### Table of minimum direct gaps for crystals that contain yttrium

Calculated data: minimum direct gaps of 11 crystals that contain yttrium. Method: AM05. Program: Elk. Before these calculations, all structures had been relaxed with PBEsol. The mean atomic mass is not a calculated result. It follows from the formula.

```
crystal         minimum direct gap (eV)  mean atomic mass (u)
Y3AlN4 (Cmmm)                     0.308                    44
Y3GaN4 (Cmmm)                     0.529                    49
Y3InN4 (Cmmm)                     0.789                    55
YScAlN3 (P3m1)                    1.395                    34
Y2Se3 (P-3m1)                     1.530                    83
YScGaN3 (P3m1)                    1.720                    41
Y2S3 (P-3m1)                      1.946                    55
YInN2 (R-3m)                      1.949                    58
YScInN3 (P3m1)                    1.979                    48
YTaO4 (P-4m2)                     2.841                    56
Y2O3 (P-3m1)                      4.630                    45
```

The mean atomic mass does not follow the minimum direct gap in any clear way in these data. Crystals that contain nitrogen number 7. On average their minimum direct gap is 1.238 eV. For the remaining crystals it is 2.737 eV. The series YScAlN3 1.395 eV, YScGaN3 1.720 eV, YScInN3 1.979 eV replaces one element by the next one down its group. The minimum direct gap increases every time. For minimum direct gap, the top value is 4.630 eV, for Y2O3. The bottom value is 0.308 eV, for Y3AlN4.